# The Fermi velocity and density of states near the Fermi level of crystals of three elements

The values in the table were not taken from experiment but calculated with WC in FLEUR MaX-R8.1: they gave the Fermi velocity and density of states near the Fermi level of 18 crystals of three elements. We took the crystal structures as previously relaxed with PBEsol. Only the mean atomic mass was independent of the calculations, being fixed by the formula of each crystal.

| crystal | structure | mean Fermi velocity (×10⁵ m/s) | DOS within 0.2 eV of the Fermi level (states/eV per atom) | mean atomic mass (u) |
|---|---|---|---|---|
| MgInAg2 | Heusler | 14.096 | 0.205 | 88.7 |
| AlAgGe | half-Heusler | 8.403 | 0.236 | 69.2 |
| Li2MgPb | Heusler | 8.489 | 0.248 | 61.3 |
| InBSb2 | P3m1 | 4.931 | 0.260 | 92.3 |
| NaAu2Sb | Heusler | 7.696 | 0.323 | 134.7 |
| NiSiGe | half-Heusler | 7.501 | 0.332 | 53.1 |
| Al2CoIr | Heusler | 3.460 | 0.397 | 76.3 |
| TiVC2 | P-4m2 | 3.796 | 0.486 | 30.7 |
| MnGaPt2 | Heusler | 6.026 | 0.518 | 128.7 |
| TaWSi | P3m1 | 5.147 | 0.571 | 131.0 |
| Co2SiGe | P4/mmm | 3.705 | 0.572 | 54.6 |
| TaNbW2 | F-43m | 7.231 | 0.652 | 160.4 |
| CoCuW2 | P4/mmm | 3.629 | 0.868 | 122.5 |
| FeCoCu | P3m1 | 2.711 | 1.060 | 59.4 |
| TiTaW2 | Cmm2 | 3.650 | 1.116 | 149.1 |
| CrFe2Si | Heusler | 1.050 | 1.401 | 47.9 |
| AlNi2Ru | Heusler | 1.419 | 1.452 | 61.4 |
| NdTlTe2 | R-3m | 0.317 | 4.043 | 151.0 |

The highest density of states near the Fermi level in the table belonged to NdTlTe2, at 4.043 states/eV per atom, while MgInAg2 had the lowest density of states near the Fermi level, at 0.205 states/eV per atom. As a rule, though not without exceptions, the crystals with the higher density of states near the Fermi level were those with the lower Fermi velocity. One exception was TaNbW2. Its density of states near the Fermi level of 0.652 states/eV per atom was higher than the 0.397 states/eV per atom of Al2CoIr, but its Fermi velocity of 7.231 ×10⁵ m/s was higher than the 3.460 ×10⁵ m/s of Al2CoIr.